### Summary: net spin moment per atom, formation energy and mean nearest-neighbour distance of crystals of space group R3

I calculated the net spin moment per atom, formation energy and mean nearest-neighbour distance of 9 crystals of space group R3 with PBE, using VASP 6.6.1, and the values are collected below.

```json
[
  {"crystal": "CeTaPb2O6", "net moment per atom (μB)": 0.10, "formation energy (eV/atom)": -2.2765, "mean nearest-neighbour distance (Å)": 2.140},
  {"crystal": "CrNiO3", "net moment per atom (μB)": 0.20, "formation energy (eV/atom)": -1.3957, "mean nearest-neighbour distance (Å)": 1.933},
  {"crystal": "ScTi2BiO6", "net moment per atom (μB)": 0.20, "formation energy (eV/atom)": -2.5470, "mean nearest-neighbour distance (Å)": 2.059},
  {"crystal": "MnCrO3", "net moment per atom (μB)": 0.20, "formation energy (eV/atom)": -1.8080, "mean nearest-neighbour distance (Å)": 1.954},
  {"crystal": "VAl3O6", "net moment per atom (μB)": 0.20, "formation energy (eV/atom)": -2.7737, "mean nearest-neighbour distance (Å)": 1.887},
  {"crystal": "TaV2MoSe6", "net moment per atom (μB)": 0.31, "formation energy (eV/atom)": -0.5636, "mean nearest-neighbour distance (Å)": 2.537},
  {"crystal": "Ta3Co2WMo3", "net moment per atom (μB)": 0.36, "formation energy (eV/atom)": 0.0873, "mean nearest-neighbour distance (Å)": 2.680},
  {"crystal": "Ti2MnZnO6", "net moment per atom (μB)": 0.50, "formation energy (eV/atom)": -2.4149, "mean nearest-neighbour distance (Å)": 1.927},
  {"crystal": "LuFeBi2O6", "net moment per atom (μB)": 0.50, "formation energy (eV/atom)": -1.7949, "mean nearest-neighbour distance (Å)": 2.113}
]
```

At the top of the range in mean nearest-neighbour distance is Ta3Co2WMo3 with 2.680 Å, at the bottom VAl3O6 with 1.887 Å. As a tendency, I see a higher formation energy in the crystals whose mean nearest-neighbour distance is larger. Compared with CrNiO3, CeTaPb2O6 has a larger mean nearest-neighbour distance (2.140 Å against 1.933 Å) and still a formation energy that is lower (-2.2765 eV/atom against -1.3957 eV/atom).